# Distance to the site's neighbours, change in volume per atom, density of states near the Fermi level and substitution energy of fluorine-doped crystals

The table below lists the distance to the site's neighbours, change in volume per atom, density of states near the Fermi level and substitution energy of 10 fluorine-doped crystals, calculated with r2SCAN in VASP.

```
crystal    crystal structure                     defect  mean distance to neighbours (Å)  change in volume (%)  DOS within 0.4 eV of the Fermi level (states/eV per atom)  substitution energy (eV)
TaNbN                   P31m  F-doped, cell of 27 atoms                           2.2712                  1.42                                                      0.439                       2.6
HfTiW2O8                Cmmm  F-doped, cell of 24 atoms                           2.3241                  1.30                                                      0.310                      -0.3
SrPd3O4                Pm-3n  F-doped, cell of 32 atoms                           2.1775                  1.29                                                      0.204                      -0.4
ZrTiCN                   R3m  F-doped, cell of 28 atoms                           2.3986                  1.23                                                      0.294                      -0.9
Zr2Ti2CN3               R-3m  F-doped, cell of 32 atoms                           2.3879                  1.09                                                      0.325                      -0.4
RhO2                P4_2/mnm  F-doped, cell of 24 atoms                           2.0660                  1.07                                                      0.544                      -0.9
TiNbIr2O8               Cmmm  F-doped, cell of 24 atoms                           2.1090                  1.05                                                      0.216                      -0.6
TiMoCN                  P3m1  F-doped, cell of 32 atoms                           2.3215                  0.89                                                      0.454                      -2.7
AcH2                fluorite  F-doped, cell of 48 atoms                           2.6044                  0.20                                                      0.280                      -4.9
Zr3HfCN3                P3m1  F-doped, cell of 32 atoms                           2.4172                  0.18                                                      0.253                      -2.7
```

The substitution energy and the change in volume per atom broadly follow each other in this table: where one is higher, the other is mostly larger. Compare F-doped TiNbIr2O8 and F-doped ZrTiCN: F-doped TiNbIr2O8 has a higher substitution energy, -0.6 eV against -0.9 eV, and still its change in volume per atom of 1.05 % is smaller than the 1.23 % of F-doped ZrTiCN.